### Band gap on the k-point mesh and net spin moment per atom of crystals that contain rubidium

Below are the calculated band gap on the k-point mesh and net spin moment per atom of 10 crystals that contain rubidium. The calculations used PBE+U as implemented in VASP 6.6.1. Gaps under 0.1 eV are given as zero.

```json
[
  {"crystal": "Rb4BaV5O15 (C2/m)", "gap on the k-point mesh (eV)": 0.0, "net moment per atom (μB)": 0.040},
  {"crystal": "Rb2V4CrO13 (C2)", "gap on the k-point mesh (eV)": 1.0, "net moment per atom (μB)": 0.100},
  {"crystal": "RbV3F10 (Pmma)", "gap on the k-point mesh (eV)": 2.2, "net moment per atom (μB)": 0.000},
  {"crystal": "RbLiNiO2 (Cccm)", "gap on the k-point mesh (eV)": 2.5, "net moment per atom (μB)": 0.000},
  {"crystal": "RbTiCoF7 (Cmcm)", "gap on the k-point mesh (eV)": 2.6, "net moment per atom (μB)": 0.300},
  {"crystal": "Cs3RbFe2O5 (C2/c)", "gap on the k-point mesh (eV)": 2.6, "net moment per atom (μB)": 0.000},
  {"crystal": "CsRbCr2F8 (Pmmn)", "gap on the k-point mesh (eV)": 3.3, "net moment per atom (μB)": 0.000},
  {"crystal": "Rb2NiSi2O6 (C222_1)", "gap on the k-point mesh (eV)": 3.6, "net moment per atom (μB)": 0.182},
  {"crystal": "RbIn2FeF10 (Pmma)", "gap on the k-point mesh (eV)": 3.7, "net moment per atom (μB)": 0.000},
  {"crystal": "RbZrNiF7 (Cmcm)", "gap on the k-point mesh (eV)": 5.1, "net moment per atom (μB)": 0.200}
]
```

In this table, band gap on the k-point mesh and net spin moment per atom show no clear relation to each other.